The ionisation energy, band gap and electron affinity of films that contain antimony

We calculate the ionisation energy, band gap and electron affinity of 7 films that contain antimony with HSEsol in the unnamed plane-wave code, and the following table reports the results. The crystal structures used here come from an earlier relaxation with PBEsol.

```
crystal,crystal structure,film,ionisation energy (eV),band gap (eV),electron affinity (eV)
AlInSbAs(11-20),P3m1,13.0 Å,5.323,1.4,3.93
Ga4Sb2AsP(11-20),–,"8 Å, P at the surface",5.211,1.4,3.86
Al4SbAsP2(11-20),R3m,10.0 Å,5.402,0.9,4.51
Al3InSb3As(11-20),R3m,13.0 Å,5.077,0.8,4.30
K5Ba2Sb3(100),I4/mmm,11.6 Å,2.661,0.7,2.01
Ga4Sb2AsN(11-20),–,"8 Å, N at the surface",4.939,0.6,4.29
GaIn2Sb2As(010),Imm2,13.3 Å,4.798,0.6,4.24
```

Among these crystals, Al4SbAsP2(11-20) has the highest ionisation energy, 5.402 eV, and K5Ba2Sb3(100) the lowest, 2.661 eV. On the whole, the band gap grows with the ionisation energy, although the trend admits exceptions. Al4SbAsP2(11-20) and Ga4Sb2AsP(11-20) depart from the trend. With an ionisation energy of 5.402 eV, Al4SbAsP2(11-20) exceeds Ga4Sb2AsP(11-20) (5.211 eV), yet the band gap of Al4SbAsP2(11-20), 0.9 eV, is smaller than that of Ga4Sb2AsP(11-20), 1.4 eV. A near match in ionisation energy between AlInSbAs(11-20) (5.323 eV) and Al4SbAsP2(11-20) (5.402 eV) does not carry over to the band gap, which is 1.4 eV for the one and 0.9 eV for the other. For the 3 crystals that contain aluminium, the ionisation energy averages 5.267 eV. The remaining crystals average 4.402 eV.